Table of band gaps for crystals of space group R-3c

The table below lists the calculated band gaps of 7 crystals of space group R-3c, obtained with TASK in VASP 6.6.1. These values were computed on structures relaxed beforehand with r2SCAN. Only the mean atomic mass was obtained without calculation, simply from the formula.

| crystal | mean atomic mass (u) | band gap (eV) |
|---|---|---|
| LaGaO3 | 51.3 | 5.42 |
| LaAlO3 | 42.8 | 5.21 |
| CaNbO3 | 36.2 | 0.00 |
| TaAgO3 | 67.4 | 2.66 |
| Al2O3 | 20.4 | 8.78 |
| SrNbO3 | 45.7 | 0.00 |
| Ga2O3 | 37.5 | 4.55 |

If the crystals are sorted by band gap, the mean atomic mass column does not follow in any clear way.